For 16 crystals of space group P-4m2 that contain carbon, elastic constant C33 and mean nearest-neighbour distance were calculated with UPET at the PET-MAD-S 1.6 level, and the results are collected below. The column of mean atomic masses follows from each formula and needs no calculation.

| crystal | mean atomic mass (u) | C33 (GPa) | mean nearest-neighbour distance (Å) |
|---|---|---|---|
| Pb3C | 158 | 77.65 | 2.564 |
| Ca3Hf3Ge2C2 | 82 | 197.46 | 2.446 |
| GeSn2C | 81 | 122.90 | 2.349 |
| HfSnC2 | 80 | 185.89 | 2.180 |
| Ca3Hf3Si2C2 | 74 | 211.59 | 2.439 |
| WSiC2 | 59 | 352.62 | 1.925 |
| TaSiC2 | 58 | 312.26 | 1.960 |
| HfSiC2 | 58 | 200.23 | 1.984 |
| Ge3C | 57 | 180.65 | 2.159 |
| TiSnC2 | 48 | 188.91 | 2.094 |
| MoSiC2 | 37 | 260.30 | 1.933 |
| ZrSiC2 | 36 | 250.73 | 1.998 |
| TiVC2 | 31 | 290.96 | 1.977 |
| TiSiC2 | 25 | 276.28 | 1.936 |
| Si3C | 24 | 273.36 | 2.045 |
| SiGeC6 | 22 | 678.62 | 1.705 |

The highest elastic constant C33 in the table belongs to SiGeC6, at 678.62 GPa, and the lowest to Pb3C, at 77.65 GPa. In general, the mean nearest-neighbour distance is smaller where the elastic constant C33 is higher, with some exceptions.

For Ca3Hf3Ge2C2 and Ge3C, things go the other way: Ca3Hf3Ge2C2 leads in elastic constant C33 with 197.46 GPa against 180.65 GPa, but its mean nearest-neighbour distance is larger, at 2.446 Å compared with 2.159 Å. For TiSiC2 276.28 GPa, ZrSiC2 250.73 GPa, HfSiC2 200.23 GPa, the elastic constant C33 decreases steadily as one element moves down its group.